The table lists the band gap, lattice parameter a and density of 6 crystals with the spinel structure that contain oxygen. We calculate all values with WC in SIESTA.

\begin{tabular}{lrrr}
\hline
crystal & band gap (eV) & a (Å) & density (g/cm³) \\
\hline
ZnIn2O4 & 1.21 & 8.9749 & 6.597 \\
Mg2SnO4 & 1.82 & 8.6473 & 4.752 \\
Mg2SiO4 & 4.72 & 8.1081 & 3.506 \\
In2CdO4 & 0.87 & 9.2565 & 6.801 \\
Mg2ZrO4 & 4.46 & 8.6686 & 4.157 \\
NaTi2O4 & 0.00 & 8.6295 & 3.777 \\
\hline
\end{tabular}

The largest lattice parameter a belongs to In2CdO4 (9.2565 Å) and the smallest lattice parameter a to Mg2SiO4 (8.1081 Å). The lattice parameter a and the density follow a common trend: where the lattice parameter a is larger, the density is usually higher too. Compared with Mg2SnO4, Mg2ZrO4 has a larger lattice parameter a (8.6686 Å against 8.6473 Å), yet a lower density (4.157 g/cm³ against 4.752 g/cm³), contrary to the trend. The 3 crystals that contain magnesium have a mean lattice parameter a of 8.4747 Å, and the remaining ones a mean lattice parameter a of 8.9536 Å.